## Table: minimum direct gap, mean nearest-neighbour distance and electron affinity for films that contain oxygen

What follows are 12 films that contain oxygen with their minimum direct gap, mean nearest-neighbour distance and electron affinity. Every value comes from our own r2SCAN calculations in the unnamed code.

```
crystal	crystal structure	film	minimum direct gap (eV)	mean nearest-neighbour distance (Å)	electron affinity (eV)
AlBiO3(11-20)	R3c	5.4 Å	2.957	1.87	2.328
LiNbO3(0001)	R-3	4.7 Å	4.552	1.90	2.368
HfO2(010)	Pnma	4.9 Å	5.249	2.01	2.673
MgZnO2(11-20)	P3m1	4.9 Å	2.740	1.90	3.089
SiO2(100)	rutile	12.7 Å	5.617	1.74	3.354
Mg2As2O7(110)	C2/m	15.5 Å	4.341	1.74	3.670
MgTiO3(11-20)	R3c	7.6 Å	3.508	1.87	3.808
TiO2(001)	rutile	5.8 Å	3.174	1.79	3.968
ScInO3(11-20)	R3c	8.1 Å	2.575	2.05	4.221
Zn3CdO4(100)	–	11 Å, Cd at the surface	0.996	1.95	4.507
ZnCdO2(11-20)	P3m1	10.1 Å	0.988	1.98	4.774
LaBiO4(001)	–	10 Å, O at the surface	1.176	2.13	4.832
```

Crystals with a larger electron affinity tend to have a smaller minimum direct gap, though this is a tendency and not a strict rule. Take SiO2(100) (electron affinity 3.354 eV, minimum direct gap 5.617 eV) and AlBiO3(11-20) (electron affinity 2.328 eV, minimum direct gap 2.957 eV). The first has the larger electron affinity, but its minimum direct gap is larger, which goes against the trend. The minimum direct gap ranges from 0.988 eV for ZnCdO2(11-20) up to 5.617 eV for SiO2(100).